**Results for point defects in crystals that contain magnesium: substitution energy and distance to the site's neighbours**

This table gives the substitution energy and distance to the site's neighbours for 7 point defects in crystals that contain magnesium. The values come from calculations with SevenNet-0, done in SevenNet 0.13.0.

| crystal | crystal structure | defect | substitution energy (eV) | mean distance to neighbours (Å) |
|---|---|---|---|---|
| MgGa2O4 | spinel | Cu-doped, cell of 28 atoms | 4.793 | 2.0071 |
| Mg2Al3GaO8 | C2/m | Zn-doped, cell of 28 atoms | 2.933 | 2.0856 |
| MgZn4Se4S | R3m | As-doped, cell of 30 atoms | 1.917 | 2.5032 |
| MgIBr | – | S-doped, sheet, cell of 36 atoms | 0.983 | 2.4182 |
| MgZn5O6 | P31m | F-doped, cell of 36 atoms | 0.109 | 2.2109 |
| Mg | hcp | Pb-doped, cell of 36 atoms | -0.080 | 3.2391 |
| MgZnF4 | Cmmm | Al-doped, −2% biaxial strain in the (001) plane, cell of 24 atoms | -2.696 | 1.8577 |

Knowing the substitution energy of a crystal here says little about its distance to the site's neighbours. The mean distance to the site's neighbours is 2.1012 Å for the 3 crystals that contain oxygen. It is 2.5046 Å for the remaining crystals. The distance to the site's neighbours ranges from 1.8577 Å for Al-doped MgZnF4 to 3.2391 Å for Pb-doped Mg. All defects here carry no charge. The energies refer to exchange of atoms with the pure elements.